Computed elastic constant C12 and volume per atom for a set of crystals that contain gallium

Listed below are 14 crystals that contain gallium with their elastic constant C12 and volume per atom, calculated in UPET 0.3.1 at the PET-MAD-S 1.6 level.

| crystal | structure | C12 (GPa) | volume per atom (Å³) |
|---|---|---|---|
| Al2Ga3InN6 | P3m1 | 120.2 | 11.7 |
| GaTlAg2O4 | P-3m1 | 84.2 | 13.9 |
| LiGa | Fd-3m | 35.1 | 14.8 |
| GaCuAu2 | Heusler | 127.9 | 15.2 |
| BaGaCuF6 | P312 | 66.0 | 15.9 |
| Ga2InAg3C3 | P-62m | 80.8 | 16.1 |
| LiSc2Ga2 | P4/mbm | 62.3 | 19.4 |
| Ga4SbAsP4 | R3m | 57.8 | 22.6 |
| GaSb | rock salt | 14.6 | 23.6 |
| MgGaIn | I-4m2 | 34.6 | 24.1 |
| Lu2GaInSe6 | P-3m1 | 77.2 | 27.7 |
| Ga2TeSe2 | I4_1md | 13.5 | 29.0 |
| Ga3Te4 | Fd-3m | 42.7 | 29.0 |
| Al2GaInSb4 | P-4m2 | 20.8 | 30.7 |

Crystals with a larger volume per atom tend to have a lower elastic constant C12. Compared with LiGa, Lu2GaInSe6 has a larger volume per atom (27.7 Å³ against 14.8 Å³) but an elastic constant C12 that is higher (77.2 GPa against 35.1 GPa). This pair runs against the tendency. GaCuAu2 shows the highest elastic constant C12 in the table, 127.9 GPa. The lowest elastic constant C12, 13.5 GPa, belongs to Ga2TeSe2.